Table of net spin moment per atom, surface energy and mean nearest-neighbour distance for films with (100) faces that contain oxygen

Calculated values of net spin moment per atom, surface energy and mean nearest-neighbour distance are given for 16 films with (100) faces that contain oxygen. All calculations were carried out in the unnamed code at the PBE level.

```
crystal	crystal structure	film	net moment per atom (μB)	surface energy (J/m²)	mean nearest-neighbour distance (Å)
GaCoAgO3(100)	Pmn2_1	6.0 Å	0.517	0.4	1.99
TiNbO4(100)	I-4m2	5.9 Å	0.056	0.6	1.91
Sr2NiMoO6(100)	I4/m	11.1 Å	0.200	0.9	2.00
VO2(100)	C2/m	17.2 Å	0.333	0.7	1.81
YTiO3(100)	Pnma	5.7 Å	0.200	1.1	1.98
LiLaVO4(100)	P4/nmm	7.6 Å	0.143	0.7	2.01
VTeO(100)	Cmmm	9.6 Å	0.355	0.2	2.11
TiVO4(100)	I-4m2	7.5 Å	0.141	0.4	1.83
Nd2CuO4(100)	I4/mmm	3.9 Å	0.858	0.9	2.09
CoCu2O3(100)	Pmmn	3.8 Å	0.499	0.4	1.76
VMnO4(100)	Pmn2_1	8.6 Å	0.667	0.6	1.76
MgCoO2(100)	Pmn2_1	9.8 Å	0.750	0.9	1.92
Sr2HfRuO6(100)	I4/m	11.4 Å	0.200	1.1	2.09
TiRuO4(100)	Cmmm	6.5 Å	0.318	0.7	1.89
GdScO3(100)	Pnma	5.8 Å	1.400	1.1	2.05
Sr2NiWO6(100)	I4/m	8.4 Å	0.200	1.0	1.99
```

- The smallest net spin moment per atom was calculated for TiNbO4(100), 0.056 μB, whereas GdScO3(100) reaches the largest net spin moment per atom in the set, 1.400 μB.
- No clear relation between net spin moment per atom and mean nearest-neighbour distance is apparent in this table.
- For the subset of 4 crystals that contain titanium, the average net spin moment per atom amounts to 0.179 μB, whereas the other crystals average 0.510 μB.